Calculated band gap and formation energy of crystals of space group I-42m that contain selenium

The table lists band gap and formation energy for 14 crystals of space group I-42m that contain selenium, calculated with r2SCAN in VASP. Unlike the other values, the mean atomic mass follows directly from the formula.

| crystal | band gap (eV) | mean atomic mass (u) | formation energy (eV/atom) |
|---|---|---|---|
| Au3AsSe4 | 0.0 | 122.7 | 0.0720 |
| AgAu2PSe4 | 0.0 | 106.1 | -0.0058 |
| Cu3AsSe4 | 0.0 | 72.7 | -0.2010 |
| Hg4Te3Se | 0.0 | 158.0 | -0.2016 |
| ZnAu2SnSe4 | 0.0 | 111.7 | -0.2735 |
| GaCu2AgSe4 | 0.0 | 77.6 | -0.3465 |
| ZnCu2PbSe4 | 0.0 | 89.4 | -0.4151 |
| HfSn3Se8 | 0.0 | 97.2 | -0.4819 |
| GaIn3Se4 | 0.2 | 91.3 | -0.5730 |
| Cd4Te3Se | 1.1 | 113.9 | -0.6046 |
| Zn4Te3Se | 1.7 | 90.4 | -0.6255 |
| BaAg2GeSe4 | 0.4 | 92.7 | -0.8462 |
| MgIn2Se4 | 1.5 | 81.4 | -0.9235 |
| Al4SeCN2 | 0.9 | 28.4 | -0.9241 |

The formation energy is highest for Au3AsSe4, at 0.0720 eV/atom, and lowest for Al4SeCN2, at -0.9241 eV/atom. Crystals with a larger band gap tend to have a lower formation energy. Not every pair follows the rule. The band gap of Zn4Te3Se is larger than that of Al4SeCN2, 1.7 eV against 0.9 eV, yet its formation energy, -0.6255 eV/atom, is higher than that of Al4SeCN2, -0.9241 eV/atom. The series Zn4Te3Se -0.6255 eV/atom, Cd4Te3Se -0.6046 eV/atom, Hg4Te3Se -0.2016 eV/atom shows the formation energy increasing steadily down the group.